The table below lists the distance to the site's neighbours, gap between filled and empty levels and change in volume per atom of 6 point defects in crystals that contain sulfur, calculated with r2SCAN in the unnamed plane-wave code.

| crystal | crystal structure | defect | mean distance to neighbours (Å) | gap between filled and empty levels (eV) | change in volume (%) |
|---|---|---|---|---|---|
| Mg2ZnSe2S | Cmc2_1 | Te-doped, cell of 48 atoms | 2.712 | 3.05 | 1.03 |
| Li2In2SeS3 | C2 | 12.5% Sn | 2.616 | 0.00 | 0.83 |
| SiS2 | I-42d | Sb-doped, cell of 24 atoms | 2.501 | 0.19 | 5.06 |
| Pb3Se2S | Immm | Al-doped, cell of 30 atoms | 2.600 | 0.00 | -1.50 |
| Mg2Cd3Se4S | Imm2 | As-doped, cell of 30 atoms | 2.627 | 0.48 | 0.26 |
| CuInS2 | I-42d | Sb-doped, cell of 32 atoms | 2.651 | 0.41 | 1.31 |

Gap between filled and empty levels and distance to the site's neighbours tend to rise together here, with some exceptions. Compare Sb-doped SiS2 with Li2In2SeS3 with 12.5% Sn. The gap between filled and empty levels of Sb-doped SiS2 is larger (0.19 eV against 0.00 eV), yet its distance to the site's neighbours (2.501 Å) is smaller than that of Li2In2SeS3 with 12.5% Sn (2.616 Å).